The table lists the effective electron mass and density of 9 crystals that contain tellurium, which we calculate with PBE+D3(BJ) in CP2K.

```
crystal             electron mass (mₑ)  density (g/cm³)
K2AlInTe4 (I-42m)                  0.3              4.7
BaTe (rock salt)                   0.3              5.2
K3TeF (Pm-3m)                      0.3              3.1
Zn4CdTe2S3 (R3m)                   0.1              5.0
Zn3CdTeSe2S (Cmm2)                 0.1              5.2
Zn3CdTe2SeS (Cm)                   0.1              5.3
ZnTe (zinc blende)                 0.1              5.6
GaIn3TeSe3 (P3m1)                  0.1              5.4
Cd6Te3Se2S (Cm)                    0.1              5.5
```

Crystals with a larger effective electron mass mostly have a lower density. BaTe and Zn4CdTe2S3 go against this tendency. The effective electron mass of BaTe is larger (0.3 mₑ against 0.1 mₑ), yet its density is higher (5.2 g/cm³ against 5.0 g/cm³). The density ranges from 3.1 g/cm³ for K3TeF to 5.6 g/cm³ for ZnTe.